**Calculated maximum atomic spin moment and substitution energy of point defects in crystals that contain aluminium**

For 20 point defects in crystals that contain aluminium, the maximum atomic spin moment and substitution energy given below were calculated with PBEsol, using the unnamed plane-wave code.

```
crystal,crystal structure,defect,max. spin moment of an atom (μB),substitution energy (eV)
Al4Bi2O9,Pbam,"Ge-doped, cell of 30 atoms",0.17,0.57
SrAlGaS4,P4/nbm,"Sn-doped, cell of 28 atoms",0.18,3.31
CaAl2O4,P2_1/m,"Pb-doped, cell of 28 atoms",0.19,7.77
Al3GaIn2N6,Cm,"C-doped, cell of 36 atoms",0.30,4.37
BaAl2Se2S2,Cccm,"As-doped, cell of 28 atoms",0.36,2.93
ZnAlNO,Pca2_1,"C-doped, cell of 32 atoms",0.39,4.72
Al2CuO4,spinel,"Si-doped, cell of 28 atoms",0.53,-0.30
ScZnAlO4,R3m,"Cu-doped, −3% biaxial strain in the (0001) plane, cell of 28 atoms",0.56,2.58
Mn4Al11,P-1,"Ge-doped, cell of 30 atoms",0.87,0.16
Ti3VAl2C2,P3m1,"Mn-doped, cell of 32 atoms",0.98,1.32
NbAlCo2,Heusler,"Fe-doped, cell of 32 atoms",1.00,0.13
TaAlCo2,Heusler,"Ir-doped, cell of 32 atoms",1.04,-0.24
Mn2AlB2,Cmmm,"Fe-doped, cell of 25 atoms",1.18,0.23
AlN,zinc blende,"Ni-doped, cell of 54 atoms",1.57,5.16
Al2NiO4,spinel,"Ag-doped, cell of 28 atoms",1.67,1.42
Al4CoCu2Ir,Cmm2,"Fe-doped, cell of 32 atoms",1.74,0.84
MnAlGe,P4/nmm,"In-doped, cell of 24 atoms",1.94,0.96
LiAlO2,P4_12_12,"Co-doped, cell of 32 atoms",2.64,6.31
AlFeCo2,Heusler,"Si-doped, cell of 32 atoms",2.75,-0.42
AlIr,CsCl type,"Fe-doped, cell of 32 atoms",3.08,1.98
```

The maximum atomic spin moment ranges from 0.17 μB for Ge-doped Al4Bi2O9 to 3.08 μB for Fe-doped AlIr. For these crystals, the maximum atomic spin moment and the substitution energy appear unrelated. The defects considered are neutral. Their energies are given with respect to exchange of atoms with the pure elements.